Listed below are the maximum zone-centre phonon frequency without LO shift, Young's modulus and elastic constant C44 of 9 crystals that contain gallium. All values were calculated at the PET-OMat-S level, with UPET used throughout.

```
crystal      structure  max. phonon at Γ, no LO shift (cm⁻¹)  Young's modulus (GPa)  C44 (GPa)
GaIn2Bi3         I-4m2                                   161                  38.87       20.6
SrZn3Ga           I4mm                                   170                  50.62       26.1
GaCuHg2Te4         I-4                                   188                  46.11       23.9
GaFe3Bi           R-3m                                   237                 116.56       43.4
Al2GaIn2Sb5        R3m                                   307                  57.31       20.4
Be2GaCo4Ge        R-3m                                   393                 254.55       88.9
Ti3GaN4          Pm-3m                                   547                 326.92      115.3
Sc3GaN4         P4/mmm                                   659                 327.64      145.9
GaB4PN4            R3m                                  1184                 426.08      184.5
```

Among the crystals listed, the maximum zone-centre phonon frequency without LO shift is highest for GaB4PN4, at 1184 cm⁻¹, and lowest for GaIn2Bi3, at 161 cm⁻¹. A tendency is observed for the Young's modulus to be higher where the maximum zone-centre phonon frequency without LO shift is higher. A departure from this tendency is seen for GaCuHg2Te4 and SrZn3Ga. Although the maximum zone-centre phonon frequency without LO shift of GaCuHg2Te4 (188 cm⁻¹) is higher than that of SrZn3Ga (170 cm⁻¹), its Young's modulus is lower, at 46.11 GPa against 50.62 GPa. The mean maximum zone-centre phonon frequency without LO shift is 797 cm⁻¹ for the 3 crystals that contain nitrogen and 243 cm⁻¹ for those that do not.